The following values are calculated, not measured: minimum direct gap and lattice parameter b for 14 crystals of space group P2/m that contain selenium, obtained with PBE+D3(BJ) in GPAW 26.7.0. The mean atomic mass requires no calculation beyond the formula itself.

```
crystal    minimum direct gap (eV)  mean atomic mass (u)   b (Å)
Bi4Te5Se                      0.15                   155  4.3296
Bi4Te3Se3                     0.15                   146  4.2613
BiSbTeSe2                     0.31                   123  4.1593
ZrPtSe2S2                     0.55                    85  3.6821
Ga4TeSe3                      0.56                    80  3.8626
PtSnSe2S2                     0.59                    89  3.7324
Al4Se3S3                      0.60                    44  3.5596
Ga4TeSe2S                     0.77                    75  3.8224
ScSbTeSe2                     0.94                    90  3.9851
Mo2Se3S                       1.10                    77  3.2432
W2Se3S                        1.14                   106  3.2460
Mo2SeS3                       1.28                    61  3.1794
W2SeS3                        1.33                    90  3.1838
MgAlSe2I                      1.45                    67  3.7018
```

Of the crystals listed, Bi4Te5Se has the largest lattice parameter b, at 4.3296 Å, while Mo2SeS3 has the smallest, at 3.1794 Å. As a rule, though not without exceptions, a larger lattice parameter b goes together with a smaller minimum direct gap in this table. Compare ScSbTeSe2 with ZrPtSe2S2. The lattice parameter b is 3.9851 Å for ScSbTeSe2 and 3.6821 Å for ZrPtSe2S2, so it is larger for ScSbTeSe2, yet the minimum direct gap of ScSbTeSe2, 0.94 eV, is larger than the 0.55 eV of ZrPtSe2S2.